# Computed density, density of states near the Fermi level and mean nearest-neighbour distance of crystals that contain lead

The values in this table are density, density of states near the Fermi level and mean nearest-neighbour distance for 10 crystals that contain lead, calculated in VASP at the LDA level. Unlike the other columns, the mean atomic mass does not depend on the calculations. It is given by the formula.

| crystal | density (g/cm³) | mean atomic mass (u) | DOS within 0.2 eV of the Fermi level (states/eV per atom) | mean nearest-neighbour distance (Å) |
|---|---|---|---|---|
| Ti3Pb (P6_3/mmc) | 8.389 | 88 | 1.09 | 2.843 |
| PbC (WC type) | 11.162 | 110 | 0.54 | 2.544 |
| Tl3Pb (P6_3/mmc) | 12.262 | 205 | 0.49 | 3.373 |
| HgPtPb (Imma) | 15.662 | 201 | 0.42 | 2.799 |
| PtPb4 (Ccce) | 12.954 | 205 | 0.39 | 2.853 |
| NbPbO3 (cubic perovskite) | 8.814 | 70 | 0.37 | 2.183 |
| TiNbPb2O6 (P4/mmm) | 8.747 | 65 | 0.23 | 2.114 |
| SrTiNbPbO6 (I-4) | 7.248 | 53 | 0.22 | 2.098 |
| Sr2NbPbO6 (Fm-3m) | 6.420 | 57 | 0.18 | 2.196 |
| InPb2AsO6 (P4/mmm) | 9.238 | 70 | 0.04 | 2.077 |

On the whole, the density rises along with the mean atomic mass: where the mean atomic mass is higher, the density is usually higher too. An example that does not fit is Ti3Pb against NbPbO3: 88 u against 70 u in mean atomic mass, but 8.389 g/cm³ against 8.814 g/cm³ in density, so the density of Ti3Pb is lower. The atoms of Ti3Pb are heavier than those of NbPbO3, yet Ti3Pb is the less dense of the two. The reason is that they take up more room: the volume per atom is 17.36 Å³ for Ti3Pb against 13.12 Å³ for NbPbO3. Since density is mean atomic mass over volume per atom, the extra volume outweighs the extra mass. One thing to be aware of is that LDA tends to underestimate volumes slightly, and so to overestimate densities slightly.